For 8 crystals that contain barium, the formation energy, density and volume per atom were calculated with PBEsol using VASP, and the results are collected in the table below. The mean atomic mass is derived from the formula alone and is included for reference.

| crystal | structure | formation energy (eV/atom) | density (g/cm³) | mean atomic mass (u) | volume per atom (Å³) |
|---|---|---|---|---|---|
| BaSnTe2 | R-3m | -0.959 | 5.766 | 127.81 | 36.807 |
| Ba2CdHgO4 | P4/mmm | -1.649 | 6.612 | 81.46 | 20.458 |
| BaCaTa2O6 | I-42m | -2.930 | 8.055 | 63.53 | 13.097 |
| BaSrHfTiO6 | Pmm2 | -3.359 | 6.865 | 54.73 | 13.239 |
| Ba2NbBiO6 | Amm2 | -2.498 | 6.711 | 67.25 | 16.642 |
| Ba2PdWO6 | Fm-3m | -2.251 | 7.983 | 66.09 | 13.748 |
| Ba4Te3Se | Pm-3m | -1.837 | 5.209 | 126.39 | 40.286 |
| Ba6VSiO10 | I-42m | -2.833 | 5.802 | 59.06 | 16.902 |

Sorting the table by mean atomic mass shows the formation energy generally increasing as well, with some exceptions. For BaCaTa2O6 and Ba6VSiO10 the pattern is reversed: BaCaTa2O6 has the higher mean atomic mass (63.53 u vs 59.06 u) but the lower formation energy (-2.930 eV/atom vs -2.833 eV/atom). In terms of formation energy, the extremes are BaSnTe2 (-0.959 eV/atom) and BaSrHfTiO6 (-3.359 eV/atom).